Here are the calculated minimum direct gaps for 15 crystals of two elements, obtained with DD-r2SCANH in VASP 6.6.1. The crystal structures had been relaxed with r2SCAN+D3(BJ) before these calculations. The mean atomic masses are taken from the formulas and were not calculated.

\begin{tabular}{lrrr}
\hline
crystal & structure & minimum direct gap (eV) & mean atomic mass (u) \\
\hline
InTe & R3m & 1.20 & 121.21 \\
HfS2 & CdI2 type & 3.03 & 80.87 \\
PtO2 & CdI2 type & 3.24 & 75.69 \\
InS & R3m & 2.06 & 73.44 \\
BTe & R-3m & 3.31 & 69.20 \\
SnS2 & P6\_3mc & 2.62 & 60.94 \\
MoS2 & P6\_3/mmc & 2.15 & 53.36 \\
SnO2 & CdI2 type & 5.02 & 50.24 \\
PdO2 & CdI2 type & 2.37 & 46.14 \\
GeO2 & CdI2 type & 6.98 & 34.88 \\
RuO4 & C2/c & 4.75 & 33.01 \\
BS & R-3m & 4.48 & 21.44 \\
SiO2 & CdI2 type & 11.12 & 20.03 \\
C5F4 & P2\_1/c & 5.89 & 15.12 \\
H4C5 & P2\_1/c & 5.29 & 7.12 \\
\hline
\end{tabular}

- The minimum direct gap ranges from 1.20 eV for InTe to 11.12 eV for SiO2.
- Crystals with a higher mean atomic mass mostly have a smaller minimum direct gap, though not without exceptions.
- Not every pair follows the tendency. PtO2 has a higher mean atomic mass than MoS2 (75.69 u against 53.36 u), yet its minimum direct gap of 3.24 eV is larger than the 2.15 eV of MoS2.
- Down one group, with the rest of the formula fixed, the minimum direct gap falls at each step: SiO2 11.12 eV, GeO2 6.98 eV, SnO2 5.02 eV.
- The 6 crystals that contain oxygen have a mean minimum direct gap of 5.58 eV. For the others the mean is 3.34 eV.